In the table, calculated values of the effective electron mass and band gap are given for 11 crystals that contain hafnium. The calculations were performed with SIESTA at the PBE level. All structures had been relaxed previously, using r2SCAN. The column for the mean atomic mass is given by the formula and does not depend on the calculations.

| crystal | electron mass (mₑ) | mean atomic mass (u) | band gap (eV) |
|---|---|---|---|
| HfSiO4 (P2) | 0.6 | 45.1 | 4.80 |
| ZrHfO4 (P2_12_12) | 1.5 | 55.6 | 4.31 |
| Mg2HfGeO6 (R3) | 0.5 | 39.6 | 4.28 |
| SrCaHf2O6 (I-42m) | 0.8 | 58.1 | 4.22 |
| SrCaHf2O6 (P4/mmm) | 0.5 | 58.1 | 3.68 |
| BaSrZrHfO6 (C2/c) | 0.6 | 59.1 | 3.53 |
| Ba2HfTiO6 (Pmm2) | 1.6 | 59.7 | 2.34 |
| Hf3SnPb2O9 (P-3m1) | 0.3 | 80.8 | 2.19 |
| ZrHfGe2O6 (P4mm) | 0.6 | 51.1 | 1.42 |
| HfGeSO2 (P4/mmm) | 0.2 | 63.0 | 0.48 |
| Ba2HfPbO6 (P4/mmm) | 0.2 | 75.6 | 0.32 |

Among the crystals listed, the band gap is largest for HfSiO4, at 4.80 eV, and smallest for Ba2HfPbO6, at 0.32 eV. Where the band gap is larger, the mean atomic mass is mostly lower. BaSrZrHfO6 goes against this: its band gap is larger than that of ZrHfGe2O6 (3.53 eV against 1.42 eV), yet its mean atomic mass is higher (59.1 u against 51.1 u). An exception is likewise recorded for Hf3SnPb2O9 relative to HfGeSO2. The larger band gap belongs to Hf3SnPb2O9, at 2.19 eV against 0.48 eV, yet a mean atomic mass of 80.8 u is obtained for Hf3SnPb2O9, which is higher than the 63.0 u of HfGeSO2. For Mg2HfGeO6 and SrCaHf2O6 (I-42m), the band gap is nearly identical (4.28 eV and 4.22 eV), but the mean atomic mass differs markedly (39.6 u and 58.1 u).